This covers 8 crystals that contain actinium. For each one the table gives volume per atom and density of states near the Fermi level, calculated with r2SCAN in the unnamed code.

```json
[
  {"crystal": "Ac3La (Cu3Au type)", "volume per atom (Å³)": 43.885, "DOS within 0.2 eV of the Fermi level (states/eV per atom)": 1.86},
  {"crystal": "Ac2ZnHg (Heusler)", "volume per atom (Å³)": 31.418, "DOS within 0.2 eV of the Fermi level (states/eV per atom)": 1.02},
  {"crystal": "Ac4CdHgGe2 (R-3m)", "volume per atom (Å³)": 31.366, "DOS within 0.2 eV of the Fermi level (states/eV per atom)": 0.85},
  {"crystal": "Ac2ZnGe (Heusler)", "volume per atom (Å³)": 29.610, "DOS within 0.2 eV of the Fermi level (states/eV per atom)": 0.77},
  {"crystal": "Ac4MgHgGe2 (R-3m)", "volume per atom (Å³)": 31.559, "DOS within 0.2 eV of the Fermi level (states/eV per atom)": 0.86},
  {"crystal": "AcH2 (fluorite)", "volume per atom (Å³)": 17.282, "DOS within 0.2 eV of the Fermi level (states/eV per atom)": 0.29},
  {"crystal": "Ac3Si (P6_3/mmc)", "volume per atom (Å³)": 34.462, "DOS within 0.2 eV of the Fermi level (states/eV per atom)": 0.90},
  {"crystal": "Ac2ZnSn (Heusler)", "volume per atom (Å³)": 32.405, "DOS within 0.2 eV of the Fermi level (states/eV per atom)": 0.78}
]
```

There is a rough trend. A larger volume per atom mostly comes with a higher density of states near the Fermi level. The trend breaks for Ac2ZnSn and Ac2ZnHg. Their volumes per atom are 32.405 Å³ and 31.418 Å³, their densities of states near the Fermi level 0.78 states/eV per atom and 1.02 states/eV per atom. So Ac2ZnSn has the larger volume per atom but a lower density of states near the Fermi level.